Here are 8 films with (110) faces that contain oxygen with their band gap, ionisation energy and electron affinity. Every value comes from an HSE06@PBE calculation run in GPAW. These calculations start from structures that had already been relaxed with another method, PBE.

```
crystal            crystal structure                     film  band gap (eV)  ionisation energy (eV)  electron affinity (eV)
Ca4ZnO5(110)                    I4/m                   21.1 Å          3.693                    4.86                     1.2
Na5La3Lu2O10(110)                  –   8 Å, Lu at the surface          3.548                    5.63                     2.1
Y2Si2SeO6(110)                     –  11 Å, Se at the surface          5.030                    7.21                     2.2
Na2HgO2(110)                  I4/mmm                    9.8 Å          3.344                    6.15                     2.8
ZnBeO2(110)                    I-42d                    6.1 Å          4.354                    7.67                     3.3
HfSnO4(110)                     C2/m                   11.3 Å          4.091                    8.63                     4.5
Ga2O3(110)                      C2/m                   12.0 Å          3.452                    8.20                     4.7
GeO2(110)                     rutile                   15.9 Å          2.859                    9.19                     6.3
```

No crystal in the table exceeds the electron affinity of GeO2(110), at 6.3 eV, and none falls below that of Ca4ZnO5(110), at 1.2 eV. Here electron affinity and ionisation energy go hand in hand. Where the electron affinity is larger, the ionisation energy is usually higher too. Not every crystal fits. Na2HgO2(110) has an electron affinity of 2.8 eV and Y2Si2SeO6(110) one of 2.2 eV, so the electron affinity of Na2HgO2(110) is larger. Yet the ionisation energy of Na2HgO2(110) is lower: 6.15 eV against 7.21 eV.